Survey of maximum atomic spin moments in crystals of space group C2/m

The table lists the maximum atomic spin moments of 10 crystals of space group C2/m, calculated with r2SCAN+rVV10 in VASP. The geometries come from an earlier relaxation with PBEsol. The mean atomic mass is not a computed result. It follows from the chemical formula.

```
crystal    max. spin moment of an atom (μB)  mean atomic mass (u)
FeCuO2                                4.019                    38
ZrV3O8                                1.122                    31
Co3Ni2                                1.899                    59
Sr2RuBiO6                             2.115                    58
Co6Pd                                 1.954                    66
Sr2TaRuO6                             0.796                    55
Sr2NbRuO6                             0.821                    47
Zr4Cr3N7                              3.048                    44
Fe3S4                                 1.131                    42
ZrHf2VO8                              1.064                    52
```

FeCuO2 shows the largest maximum atomic spin moment of the set, 4.019 μB, and Sr2TaRuO6 the smallest, 0.796 μB. The mean atomic mass and the maximum atomic spin moment show no evident connection here.